**Computed values of density of states near the Fermi level, defect formation energy and maximum shift of a host atom: point defects in crystals that contain nitrogen**

Values of density of states near the Fermi level, defect formation energy and maximum shift of a host atom are given for 11 point defects in crystals that contain nitrogen. All were calculated with PBEsol in the unnamed code.

```
crystal,crystal structure,defect,DOS within 0.4 eV of the Fermi level (states/eV per atom),defect formation energy (eV),max. shift of a host atom (Å)
ScHf6N8,Fm-3m,"Hf vacancy, cell of 29 atoms",0.106,5.89,0.14
MoN,P6_3mc,"O interstitial, cell of 33 atoms",0.447,4.28,0.41
ZrHfN,Pmn2_1,"Hf vacancy, cell of 23 atoms",0.576,4.15,0.12
Zr3HfN4,C2/m,"Hf vacancy, cell of 31 atoms",0.266,3.03,0.14
Ta3Nb3C2N4,Cm,"N vacancy (site 3 of 4), cell of 35 atoms",0.363,2.83,0.05
Sc4InN3,P6_3/mmc,"Sc interstitial, cell of 49 atoms",0.289,2.58,0.91
Hf2CN,P-3m1,"N vacancy, cell of 35 atoms",0.292,2.56,0.11
HfTi4N5,R-3m,"H interstitial, cell of 41 atoms",0.370,1.88,0.13
WMoN2,P3m1,"W vacancy (site 1 of 2), cell of 31 atoms",0.398,0.33,0.15
HfTa2Nb3N6,Amm2,"Nb-on-Ta antisite (site 2 of 2), cell of 24 atoms",0.276,-0.17,0.02
ZrHf3Nb4N8,P-6m2,"Hf-on-Nb antisite (site 2 of 2), cell of 32 atoms",0.353,-1.07,0.03
```

The Hf vacancy in ScHf6N8 has the lowest density of states near the Fermi level in the table, at 0.106 states/eV per atom. The highest density of states near the Fermi level, 0.576 states/eV per atom, is found for the Hf vacancy in ZrHfN. Sorting the entries by density of states near the Fermi level does not bring the maximum shift of a host atom into any clear order. The Sc interstitial in Sc4InN3 and the N vacancy in Hf2CN have nearly the same density of states near the Fermi level (0.289 states/eV per atom and 0.292 states/eV per atom), but their maximum shift of a host atom differs clearly: 0.91 Å and 0.11 Å. The defects are neutral. Their energies refer to atoms exchanged with the pure elements.